**Density, elastic constant C13 and Poisson's ratio of crystals of two elements**

The table below lists the density, elastic constant C13 and Poisson's ratio of 6 crystals of two elements. All values were calculated with MACE-MPA-0 in MACE.

| crystal | structure | density (g/cm³) | C13 (GPa) | Poisson's ratio |
|---|---|---|---|---|
| SiO2 | P3_121 | 2.49 | 12.00 | 0.0669 |
| AgSn3 | P-6m2 | 7.62 | 47.29 | 0.4658 |
| MoPb2 | P6_222 | 12.52 | 69.42 | 0.3105 |
| PdSb | NiAs type | 8.96 | 70.71 | 0.3732 |
| ScRh5 | P6/mmm | 9.31 | 115.71 | 0.3361 |
| AlPd8 | I4/mmm | 10.66 | 136.78 | 0.3635 |

A higher elastic constant C13 usually goes together with a higher density in this table. The tendency does not hold for ScRh5 and MoPb2: ScRh5 has the higher elastic constant C13, 115.71 GPa against 69.42 GPa, but a lower density, 9.31 g/cm³ against 12.52 g/cm³. The density ranges from 2.49 g/cm³ for SiO2 to 12.52 g/cm³ for MoPb2.